## Calculated lattice parameter a, bulk modulus, density and shear modulus for crystals of space group P-43m

Below are calculated lattice parameter a, bulk modulus, density and shear modulus for 10 crystals of space group P-43m. Method: PBEsol+D3(BJ), program: SIESTA.

| crystal | a (Å) | bulk modulus (GPa) | density (g/cm³) | shear modulus (GPa) |
|---|---|---|---|---|
| MgZn3O4 | 4.533 | 132.94 | 5.071 | 23.45 |
| Mg3ZnO4 | 4.563 | 132.34 | 3.535 | 39.96 |
| In3BP4 | 5.519 | 84.98 | 4.732 | 40.76 |
| Zn4SeS3 | 5.421 | 80.23 | 4.551 | 33.49 |
| GaIn3P4 | 5.751 | 73.64 | 4.697 | 35.62 |
| MgCd3S4 | 5.758 | 62.21 | 4.260 | 14.81 |
| Mg3CdS4 | 5.681 | 59.80 | 2.839 | 15.77 |
| Zn4Te3Se | 5.961 | 55.17 | 5.670 | 22.44 |
| Na5Li3Te4 | 6.866 | 24.96 | 3.314 | 11.79 |
| Cs4SeS4 | 6.795 | 20.28 | 3.911 | 8.42 |

Lattice parameter a and bulk modulus tend to move in opposite directions here. The crystals with a larger lattice parameter a mostly show a lower bulk modulus. In3BP4 and Zn4SeS3 go against this. In3BP4 has the larger lattice parameter a of the two (5.519 Å against 5.421 Å), yet its bulk modulus is higher: 84.98 GPa against 80.23 GPa. Mean lattice parameter a: 5.120 Å for the 4 crystals that contain zinc, 6.062 Å for all others.